This table gives the density of states near the Fermi level, net spin moment per atom and degree of spin polarisation near the Fermi level for 21 crystals that contain manganese. The values come from calculations with PBEsol, done in FLEUR. The geometry of each crystal was relaxed beforehand, using PBE. The mean atomic mass is not a result of the calculations. It follows from the formula.

```
crystal	mean atomic mass (u)	DOS within 0.2 eV of the Fermi level (states/eV per atom)	net moment per atom (μB)	degree of spin polarisation (%)
La2MnFeO6 (Fm-3m)	48.5	0.25	0.700	98.0
MnCdTe2 (P4/mmm)	105.6	0.30	1.201	47.3
BaMn2O3 (Cmmm)	49.2	0.36	1.250	29.2
RbMnCuN2 (P-4m2)	46.4	0.42	0.594	79.9
MnAl2Ag (P4/mmm)	54.2	0.47	0.496	15.1
MnAuSb (half-Heusler)	124.6	0.47	1.540	33.8
MnAl4CoNi4 (P4mm)	45.7	0.50	0.449	6.2
Mn3CoNiPd (P4mm)	64.8	0.53	2.258	11.2
Mn2ZnPd (P4/mmm)	70.4	0.63	1.933	40.3
MnTe (rock salt)	91.3	0.64	2.267	18.7
MnSi (P2_13)	41.5	0.67	0.462	43.0
Mn2CoCuGe2 (P-6m2)	62.9	0.72	0.987	14.3
TaNbMn2Ru4 (R-3m)	98.5	0.75	1.015	71.0
Mn3CrGe4 (R3)	63.4	0.76	0.836	21.7
VMnP (P4/nmm)	45.6	0.79	0.341	28.1
Mn2FeSiC (P4/mmm)	41.2	0.83	0.413	45.4
Ta3Mn3Sn2 (P-6m2)	118.1	0.90	0.658	15.2
Mn3Co3Pt2 (P4mm)	91.5	0.99	2.035	31.7
MnCu (R-3m)	59.2	1.06	1.351	23.5
MnFeCo3Ni3 (P-4m2)	58.0	1.14	1.457	19.1
Mn6AlGe (P4/mmm)	53.7	1.24	1.265	36.9
```

The net spin moment per atom and the mean atomic mass tend to rise together. Where the net spin moment per atom is larger, the mean atomic mass is mostly higher too. Compare MnFeCo3Ni3 with Ta3Mn3Sn2. The net spin moment per atom is larger for MnFeCo3Ni3 (1.457 μB) than for Ta3Mn3Sn2 (0.658 μB). Still, the mean atomic mass of MnFeCo3Ni3 is lower, at 58.0 u against 118.1 u. The net spin moment per atom ranges from 0.341 μB for VMnP to 2.267 μB for MnTe.